Calculated values of work function and density of states near the Fermi level for films that contain titanium

Using BLYP in SIESTA, we calculate the work function and density of states near the Fermi level for each of 6 films that contain titanium. The table shows the values. A relaxation with PBE provides the crystal structures for these calculations.

```
crystal        crystal structure   film  work function (eV)  DOS within 0.2 eV of the Fermi level (states/eV per atom)
TiVSi4(010)                 Amm2  5.2 Å                 3.9                                                      0.751
TiSi2(001)                  Cmcm  5.4 Å                 3.9                                                      0.517
TiCu(11-20)              WC type  8.1 Å                 2.5                                                      1.214
TiNiSiGe(100)             Pmn2_1  7.7 Å                 3.8                                                      0.564
HfTiN(100)                Pmn2_1  7.9 Å                 2.4                                                      0.836
YTiSi(100)                P4/nmm  4.0 Å                 2.0                                                      0.868
```

The density of states near the Fermi level ranges from 0.517 states/eV per atom for TiSi2(001) to 1.214 states/eV per atom for TiCu(11-20). As a tendency, the table pairs a larger work function with a lower density of states near the Fermi level. TiVSi4(010) and TiNiSiGe(100) go against this tendency: TiVSi4(010) has the larger work function (3.9 eV against 3.8 eV), yet its density of states near the Fermi level is higher, 0.751 states/eV per atom against 0.564 states/eV per atom.